Computed mean nearest-neighbour distance, density, formation energy and minimum direct gap for crystals of space group Imm2

For 13 crystals of space group Imm2, the table lists mean nearest-neighbour distance, density, formation energy and minimum direct gap. These are calculated values, obtained with HSE06 in the unnamed plane-wave code.

```
crystal      mean nearest-neighbour distance (Å)  density (g/cm³)  formation energy (eV/atom)  minimum direct gap (eV)
BaSrZr2O6                                  2.198              5.9                     −3.4069                     5.12
LaSc3InN5                                  2.236              5.8                     −1.3483                     1.06
ScGa2InSe6                                 2.535              5.1                     −0.8334                     0.24
MgSn2Pb2Se5                                2.905              6.6                     −0.6449                     0.63
Sc3GaInN5                                  2.190              5.8                     −1.1724                     2.29
Cd4HgTe4Se                                 2.770              6.0                     −0.5484                     1.00
ScGa2InS6                                  2.400              3.8                     −0.9711                     1.10
Ag2GeTeS2                                  2.391              5.2                     −0.2605                     1.00
BaHf2PbO6                                  2.161              9.1                     −3.0104                     5.12
ScGa2InO6                                  1.976              5.8                     −2.3070                     4.16
YSc3InN5                                   2.264              5.6                     −1.5242                     1.77
Zn4CdTeSe4                                 2.517              5.4                     −0.7832                     1.62
Zn4CdTe4Se                                 2.605              5.5                     −0.6517                     1.90
```

There is a general tendency for the formation energy to be lower where the minimum direct gap is larger. The trend breaks down for Zn4CdTe4Se and LaSc3InN5. Although Zn4CdTe4Se has the larger minimum direct gap of the two (1.90 eV and 1.06 eV), its formation energy is higher than that of LaSc3InN5 (−0.6517 eV/atom and −1.3483 eV/atom). In ScGa2InO6 4.16 eV, ScGa2InS6 1.10 eV, ScGa2InSe6 0.24 eV, where only one element moves down its group, the minimum direct gap goes down steadily. Averaged over the 3 crystals that contain oxygen, the minimum direct gap is 4.80 eV. For the others it is 1.26 eV.